# On the mean nearest-neighbour distance and maximum zone-centre phonon frequency without LO shift of crystals that contain yttrium

The table that follows gives calculated values of mean nearest-neighbour distance and maximum zone-centre phonon frequency without LO shift for 8 crystals that contain yttrium. All calculations were run in SevenNet 0.13.0 with SevenNet-0.

| crystal | structure | mean nearest-neighbour distance (Å) | max. phonon at Γ, no LO shift (cm⁻¹) |
|---|---|---|---|
| YSn3 | Fm-3m | 3.28 | 80 |
| YAl3 | Fm-3m | 2.92 | 267 |
| YZrPt2 | Amm2 | 2.85 | 142 |
| YIr2Si2 | I4/mmm | 2.56 | 413 |
| Ce2YO3 | P-3m1 | 2.45 | 372 |
| Lu2YN3 | Immm | 2.38 | 481 |
| LiYZr2O6 | Amm2 | 2.04 | 768 |
| Y3Sc2BN6 | Cm | 2.02 | 1175 |

The mean nearest-neighbour distance ranges from 2.02 Å for Y3Sc2BN6 to 3.28 Å for YSn3. Crystals with a higher maximum zone-centre phonon frequency without LO shift tend to have a smaller mean nearest-neighbour distance. A comparison of YAl3 with YZrPt2 runs the other way. With 267 cm⁻¹ against 142 cm⁻¹, the maximum zone-centre phonon frequency without LO shift of YAl3 is higher, while its mean nearest-neighbour distance, 2.92 Å against 2.85 Å, is larger.